For 9 crystals of space group P-6m2 I calculated the Fermi velocity and density of states near the Fermi level with LDA, using Quantum ESPRESSO 7.5. The results are in the table. The structures were relaxed beforehand with PBEsol, not with the method used here. The mean atomic mass in the table is not a calculated result. It follows from the formula.

| crystal | mean Fermi velocity (×10⁵ m/s) | mean atomic mass (u) | DOS within 0.2 eV of the Fermi level (states/eV per atom) |
|---|---|---|---|
| TaNbN2 | 4.65 | 75 | 0.08 |
| TaInSe2 | 4.44 | 113 | 0.39 |
| TaMoCN | 4.96 | 76 | 0.48 |
| SrTaSe2 | 3.48 | 107 | 0.55 |
| Cr2SbTe | 3.61 | 88 | 0.69 |
| Fe2SbTe | 3.20 | 90 | 0.83 |
| TaRuN2 | 2.61 | 78 | 0.88 |
| CoNi2Pd | 2.78 | 71 | 1.23 |
| CoNi2Ru | 2.52 | 69 | 1.38 |

On the whole, the Fermi velocity is lower where the density of states near the Fermi level is higher. One pair that does not fit is TaMoCN (density of states near the Fermi level 0.48 states/eV per atom, Fermi velocity 4.96 ×10⁵ m/s) and TaNbN2 (density of states near the Fermi level 0.08 states/eV per atom, Fermi velocity 4.65 ×10⁵ m/s). The density of states near the Fermi level of TaMoCN is higher, and still its Fermi velocity is higher. I split the table: the 5 crystals that contain tantalum average 0.48 states/eV per atom in density of states near the Fermi level, the remaining ones 1.03 states/eV per atom. The density of states near the Fermi level ranges from 0.08 states/eV per atom for TaNbN2 to 1.38 states/eV per atom for CoNi2Ru.